Listed below are 9 crystals that contain rhodium together with their formation energy, degree of spin polarisation near the Fermi level and maximum atomic spin moment, each obtained from a PBEsol calculation in GPAW 26.7.0.

```
crystal     structure  formation energy (eV/atom)  degree of spin polarisation (%)  max. spin moment of an atom (μB)
FeCoPtRh         Pmmm                     -0.0669                             1.23                             2.822
Co2RhMo        P4/mmm                     -0.0732                             4.86                             0.349
NiPtRhRu         Pmmm                      0.0879                             7.22                             0.288
CoRh             P2/m                      0.0779                             8.91                             1.655
CeZn2In3Rh      P-4m2                     -0.3484                            45.36                             0.413
Fe2CoRh          Cmmm                      0.0075                            64.91                             2.909
InFe2Rh3        P-3m1                     -0.1045                            79.58                             3.103
K2RhF6          P-3m1                     -2.1818                            97.74                             0.673
RbKRhF6         F-43m                     -2.1785                            99.38                             0.684
```

At 99.38 %, the degree of spin polarisation near the Fermi level of RbKRhF6 exceeds that of every other entry, and at 1.23 %, the degree of spin polarisation near the Fermi level of FeCoPtRh is below all the rest. On balance, a higher degree of spin polarisation near the Fermi level goes with a lower formation energy in this set. One departure from the trend involves NiPtRhRu and FeCoPtRh. The degree of spin polarisation near the Fermi level is 7.22 % for NiPtRhRu and 1.23 % for FeCoPtRh, whereas the formation energy is 0.0879 eV/atom and -0.0669 eV/atom respectively, so the formation energy of NiPtRhRu is higher despite its higher degree of spin polarisation near the Fermi level. A mean degree of spin polarisation near the Fermi level of 19.98 % is found for the 4 crystals that contain cobalt, and one of 65.86 % for those that do not.